Below are transverse speed of sound, volume per atom and Young's modulus for 9 crystals of space group C2/c. The values come from SevenNet-l3i5 calculations run in SevenNet.

\begin{tabular}{lrrr}
\hline
crystal & transverse speed of sound (km/s) & volume per atom (Å³) & Young's modulus (GPa) \\
\hline
Zr2HfN3 & 3.637 & 12.058 & 315.6 \\
Co5B2 & 3.147 & 9.220 & 217.7 \\
Fe5B2 & 3.334 & 9.615 & 216.0 \\
Mn5B2 & 3.162 & 9.396 & 204.8 \\
PtP2 & 2.165 & 17.483 & 100.9 \\
YTaS4 & 2.358 & 22.024 & 73.7 \\
BaS2 & 1.817 & 30.421 & 31.5 \\
CsAlS2 & 1.458 & 32.742 & 15.6 \\
CsGaS2 & 1.267 & 33.144 & 14.1 \\
\hline
\end{tabular}

Of all entries, Zr2HfN3 shows the highest transverse speed of sound (3.637 km/s) and CsGaS2 the lowest (1.267 km/s). Crystals with a higher transverse speed of sound mostly have a higher Young's modulus as well. Fe5B2 and Co5B2 go against this. Fe5B2 has the higher transverse speed of sound (3.334 km/s against 3.147 km/s), yet its Young's modulus is lower: 216.0 GPa against 217.7 GPa. Of the crystals listed, 4 contain sulfur. For them the transverse speed of sound averages 1.725 km/s. The remaining crystals average 3.089 km/s.